**Crystals of space group P-6m2 that contain silicon: calculated elastic constant C11, density and shear modulus**

Using SevenNet-0 calculations run in SevenNet, the elastic constant C11, density and shear modulus were determined for 7 crystals of space group P-6m2 that contain silicon. The results are shown below.

| crystal | C11 (GPa) | density (g/cm³) | shear modulus (GPa) |
|---|---|---|---|
| Ti2TaSiC2 | 317.1 | 7.334 | 90.9 |
| AlCo4Si | 290.1 | 7.292 | 61.2 |
| ZrCo6Si3Ge3 | 264.1 | 7.459 | 61.2 |
| NbMoSiC | 292.5 | 7.008 | 56.1 |
| ZnSiN2 | 209.6 | 4.889 | 49.8 |
| CaNi4Si2Pb | 159.7 | 6.820 | 28.4 |
| AlCu4Si | 180.0 | 6.838 | 11.2 |

- The two ends of the range in density are marked by ZrCo6Si3Ge3, with 7.459 g/cm³, and by ZnSiN2, with 4.889 g/cm³.
- The density and the shear modulus broadly rise together. Where the density is higher, the shear modulus is usually higher too.
- The trend does not hold for every pair. For AlCu4Si the density is 6.838 g/cm³, higher than the 4.889 g/cm³ of ZnSiN2, but the shear modulus of AlCu4Si is 11.2 GPa, which is lower than the 49.8 GPa found for ZnSiN2.

These calculations do not settle whether every crystal listed can be made, and some of them have so far existed only on paper.